We calculated the effective hole mass, formation energy, volume per atom and effective electron mass of 7 crystals that contain zirconium with r2SCAN in the unnamed plane-wave code. The results are collected in the table below.

```
crystal,structure,hole mass (mₑ),formation energy (eV/atom),volume per atom (Å³),electron mass (mₑ)
Zr3SiO8,P4/mmm,1.05,-3.06,10.3,0.339
SrZrO3,I4/mcm,2.29,-3.59,13.9,0.688
CsLaZrHfO6,Amm2,1.43,-3.45,14.5,0.721
Zr2HfSnSe2O6,Fmm2,0.76,-2.63,15.7,0.450
ZrTi3Co4Sb4,P-43m,1.23,-0.68,17.2,1.931
Zr3TiCo4Sb4,P-43m,1.29,-0.74,18.2,1.732
Zr4NiPd3Sn4,P-43m,0.51,-0.84,20.8,0.530
```

Zr4NiPd3Sn4 has the largest volume per atom, 20.8 Å³. Zr3SiO8 has the smallest, 10.3 Å³. When the crystals are compared by formation energy, those with a higher formation energy mostly also have a larger volume per atom. The tendency does not hold for ZrTi3Co4Sb4 and Zr4NiPd3Sn4. For ZrTi3Co4Sb4, the formation energy is -0.68 eV/atom and the volume per atom is 17.2 Å³. For Zr4NiPd3Sn4, they are -0.84 eV/atom and 20.8 Å³. So ZrTi3Co4Sb4 has the higher formation energy but the smaller volume per atom. The 4 crystals that contain oxygen have a mean volume per atom of 13.6 Å³. The mean for the other crystals is 18.7 Å³.